A look at crystals of space group P-6m2 that contain molybdenum through their shear modulus and elastic constant C33

Here are 15 crystals of space group P-6m2 that contain molybdenum, each with its shear modulus and elastic constant C33 as calculated by PBEsol. The calculations were run in the unnamed code.

| crystal | shear modulus (GPa) | C33 (GPa) |
|---|---|---|
| NbMoSiC | 110.36 | 314.85 |
| Mo2AlC | 128.77 | 412.43 |
| TaPt6Mo | 113.49 | 471.84 |
| NbRuMoC | 120.02 | 495.39 |
| Mo2BAs | 138.36 | 505.54 |
| TiCo6Mo | 141.27 | 527.25 |
| Ru6WMo | 185.09 | 640.37 |
| TiMo3N4 | 229.01 | 752.10 |
| Nb2MoCN2 | 200.88 | 754.91 |
| VMo3N4 | 213.21 | 820.93 |
| Ti3MoN4 | 190.17 | 828.00 |
| TiMo2CN2 | 238.29 | 834.60 |
| TaMo2CN2 | 245.86 | 858.89 |
| CrMo3C2N2 | 251.49 | 865.98 |
| WMo2C3 | 267.76 | 923.95 |

The elastic constant C33 and the shear modulus are broadly linked, in that crystals with a higher elastic constant C33 mostly show a higher shear modulus. Compare Ti3MoN4 and TiMo3N4: the elastic constant C33 is higher for Ti3MoN4 (828.00 GPa, against 752.10 GPa), while the shear modulus is lower (190.17 GPa, against 229.01 GPa). No crystal here exceeds WMo2C3 in shear modulus, which reaches 267.76 GPa, and none falls below NbMoSiC, at 110.36 GPa. On average, the shear modulus is 224.13 GPa for the 7 crystals that contain nitrogen and 150.64 GPa for the remaining ones. Whether every crystal listed here can actually be made is a question these calculations do not answer, and some of them have so far existed only in theory.